## A table of crystals that contain fluorine with their Poisson's ratio, density and Young's modulus

Below are 11 crystals that contain fluorine. Their Poisson's ratio, density and Young's modulus come from PET-OMAD-S calculations carried out in UPET 0.3.1.

| crystal | Poisson's ratio | density (g/cm³) | Young's modulus (GPa) |
|---|---|---|---|
| NaHF2 (I4/mcm) | 0.2811 | 2.60 | 49 |
| LiPF6 (R-3) | 0.1396 | 2.78 | 39 |
| Cs3RbF4 (Pm-3m) | 0.2921 | 4.58 | 30 |
| CsCdF3 (cubic perovskite) | 0.3161 | 5.64 | 68 |
| RbZnF3 (cubic perovskite) | 0.2903 | 4.98 | 98 |
| BaPb3F8 (Pm-3m) | 0.3799 | 7.12 | 54 |
| HgF2 (fluorite) | 0.4674 | 9.35 | 20 |
| KNa3F4 (Pm-3m) | 0.2503 | 2.63 | 64 |
| SrZnSbF (P4/nmm) | 0.3276 | 5.77 | 50 |
| K4H3F (Pm-3m) | 0.2128 | 1.77 | 28 |
| Na4Br3F (Pm-3m) | 0.2633 | 3.08 | 36 |

Among these crystals, HgF2 has the lowest Young's modulus, 20 GPa, while that of RbZnF3 is highest, 98 GPa. Knowing the density of a crystal in this table says little about its Young's modulus.